## Computed minimum optical phonon frequency, transverse speed of sound and volume per atom for crystals that contain arsenic

The minimum optical phonon frequency, transverse speed of sound and volume per atom of 7 crystals that contain arsenic were computed with MACE-MPA-0 in MACE 0.3.16. The table collects the results.

| crystal | structure | min. optical phonon at Γ (cm⁻¹) | transverse speed of sound (km/s) | volume per atom (Å³) |
|---|---|---|---|---|
| AlGa2InBi2As2 | Pm | 34 | 1.77 | 29.86 |
| Al2Ga2Sb3As | P-4m2 | 56 | 2.38 | 28.28 |
| GaIn3As3N | Pmm2 | 40 | 2.00 | 24.11 |
| Ga4SbAsP2 | Cm | 60 | 2.62 | 23.64 |
| CsLaNi4As4 | C2/m | 40 | 1.83 | 19.76 |
| Al3B3AsP5 | Pmm2 | 76 | 3.73 | 16.19 |
| LuScAs2O8 | I-4m2 | 111 | 3.44 | 12.54 |

The minimum optical phonon frequency tends to fall as the volume per atom rises. For Al2Ga2Sb3As and CsLaNi4As4 the order is not as expected. Al2Ga2Sb3As has a larger volume per atom (28.28 Å³ against 19.76 Å³) and a higher minimum optical phonon frequency (56 cm⁻¹ against 40 cm⁻¹). Crystals that contain gallium (4 of them) have a mean volume per atom of 26.47 Å³, compared with 16.16 Å³ for the others.